Grüneisen parameter, density and Poisson's ratio of crystals of space group P-43m

Calculations with PET-OMAD-S, run in UPET 0.3.1, provide the Grüneisen parameter, density and Poisson's ratio of the 13 crystals of space group P-43m in the table below.

| crystal | Grüneisen parameter at 300 K | density (g/cm³) | Poisson's ratio |
|---|---|---|---|
| Zn4Te3S | 0.903 | 5.476 | 0.300 |
| Si3SnC4 | 0.680 | 4.503 | 0.197 |
| Zn4Te3Se | 0.818 | 5.653 | 0.299 |
| GaAl3As4 | 0.548 | 4.086 | 0.266 |
| Mg3ZnSe4 | 0.523 | 3.744 | 0.357 |
| Zn4Te3O | 0.991 | 5.952 | 0.303 |
| MgZn3Te4 | 0.661 | 5.177 | 0.307 |
| NbCu3Se4 | 0.615 | 5.707 | 0.251 |
| Hf4Ni4GeSn3 | 1.573 | 10.685 | 0.270 |
| GaB3As4 | 0.794 | 5.311 | 0.222 |
| InB3P4 | 0.548 | 3.851 | 0.263 |
| In3BAs4 | 0.684 | 5.698 | 0.293 |
| Cu3PSe4 | 0.923 | 5.573 | 0.331 |

In most cases, a crystal with a larger Grüneisen parameter also shows a higher density. Zn4Te3S runs against this tendency: its Grüneisen parameter is larger than that of NbCu3Se4 (0.903 against 0.615), yet its density is lower (5.476 g/cm³ against 5.707 g/cm³).